**Crystals of two elements: densities**

Here we collect calculated densities for 14 crystals of two elements. The calculations used PBE+D3 and were run in ABINIT. No calculation was needed for the mean atomic mass, since it follows from the formula.

```
crystal    structure  mean atomic mass (u)  density (g/cm³)
TiSi            Cmmm                 37.98             4.49
TiAs       NiAs type                 61.39             5.90
AlRu       CsCl type                 64.03             8.09
PtSn       NiAs type                156.90            12.92
LaN           P4/nmm                 76.46             7.11
SnO2        P4_2/mnm                 50.24             6.74
TiAs     zinc blende                 61.39             4.35
TiRh          P4/mmm                 75.39             8.68
SnO           P4/nmm                 67.35             6.22
PdTe2      CdI2 type                120.54             8.28
TaRu          P4/mmm                141.01            15.11
PdTe       NiAs type                117.01             9.01
ZnO         wurtzite                 40.69             5.56
ZrB2          P6/mmm                 37.61             6.20
```

The density ranges from 4.35 g/cm³ for TiAs (zinc blende) to 15.11 g/cm³ for TaRu. The mean atomic mass and the density tend to go together in this table: a higher mean atomic mass usually comes with a higher density. TiAs (zinc blende) and ZrB2 go against this trend. TiAs (zinc blende) has the higher mean atomic mass of the two (61.39 u against 37.61 u), yet its density (4.35 g/cm³) is lower than that of ZrB2 (6.20 g/cm³). TiAs (zinc blende) has the heavier atoms, yet it is the less dense of the two. This is because its volume per atom is larger, 23.4 Å³ compared with 10.1 Å³ for ZrB2, which more than offsets the higher mass. Of the crystals in the table, 4 contain titanium. Their mean density is 5.86 g/cm³, while the others average 8.52 g/cm³.